What follows are the calculated density of states near the Fermi level, density and volume per atom of 9 crystals that contain strontium. The method was HSE12s, and the program was the unnamed code. The calculations did not produce the mean atomic mass. It follows from the formula of each crystal.

| crystal | structure | DOS within 0.2 eV of the Fermi level (states/eV per atom) | density (g/cm³) | mean atomic mass (u) | volume per atom (Å³) |
|---|---|---|---|---|---|
| SrZnSi | P6_3/mmc | 0.134 | 4.138 | 60 | 24.223 |
| Sr2Ti2O5 | P4/mmm | 0.144 | 5.068 | 39 | 12.778 |
| SrCu2O3 | Cmmm | 0.227 | 5.540 | 44 | 13.123 |
| SrYFe2O5 | P4/mmm | 0.051 | 5.547 | 41 | 12.246 |
| SrPdAs | P6_3/mmc | 0.424 | 6.288 | 90 | 23.677 |
| SrRhAs | P6_3/mmc | 0.806 | 6.387 | 88 | 23.004 |
| SrGa3Pt | I4mm | 0.343 | 7.907 | 98 | 20.660 |
| SrPtAs | P6_3/mmc | 0.561 | 8.393 | 119 | 23.586 |
| SrIrAs | P6_3/mmc | 0.661 | 8.492 | 118 | 23.123 |

In most cases, the crystals with the higher density also show the higher mean atomic mass. The tendency does not hold for SrYFe2O5 and SrZnSi. Of the two, SrYFe2O5 has the higher density, at 5.547 g/cm³ compared with 4.138 g/cm³. But its mean atomic mass of 41 u is lower than the 60 u of SrZnSi. The atoms of SrZnSi are heavier than those of SrYFe2O5, yet SrZnSi is the less dense of the two. The reason is space. Each atom in SrZnSi takes up 24.223 Å³, against 12.246 Å³ in SrYFe2O5. Density is mean atomic mass divided by volume per atom, so the extra room outweighs the extra mass.